Below are the work function and density of states near the Fermi level of 9 films with (11-20) faces. Each value comes from an LDA calculation carried out in GPAW 26.7.0. The geometries were taken from an earlier relaxation with r2SCAN, a method different from the one used here.

| crystal | crystal structure | film | work function (eV) | DOS within 0.2 eV of the Fermi level (states/eV per atom) |
|---|---|---|---|---|
| SrAl2GaAs(11-20) | P3m1 | 6.4 Å | 3.932 | 0.465 |
| HfBe2(11-20) | P6/mmm | 11.3 Å | 4.415 | 0.906 |
| TaNbC2(11-20) | P-6m2 | 7.4 Å | 4.418 | 0.539 |
| HfB2(11-20) | P6/mmm | 4.7 Å | 4.508 | 0.390 |
| InAgSn(11-20) | P3m1 | 3.5 Å | 4.582 | 0.771 |
| Si3C(11-20) | P3m1 | 10.1 Å | 4.764 | 0.144 |
| WSiC2(11-20) | R3m | 9.3 Å | 4.869 | 0.402 |
| AgAu(11-20) | WC type | 8.6 Å | 4.986 | 0.361 |
| TaB2(11-20) | P6/mmm | 7.7 Å | 5.069 | 0.233 |

On the whole, the work function is smaller where the density of states near the Fermi level is higher, although the rule is not strict. One exception is InAgSn(11-20), which has a higher density of states near the Fermi level than SrAl2GaAs(11-20) (0.771 states/eV per atom against 0.465 states/eV per atom) but a larger work function (4.582 eV against 3.932 eV). Of the crystals in the table, TaB2(11-20) has the largest work function, at 5.069 eV, while SrAl2GaAs(11-20) has the smallest, at 3.932 eV.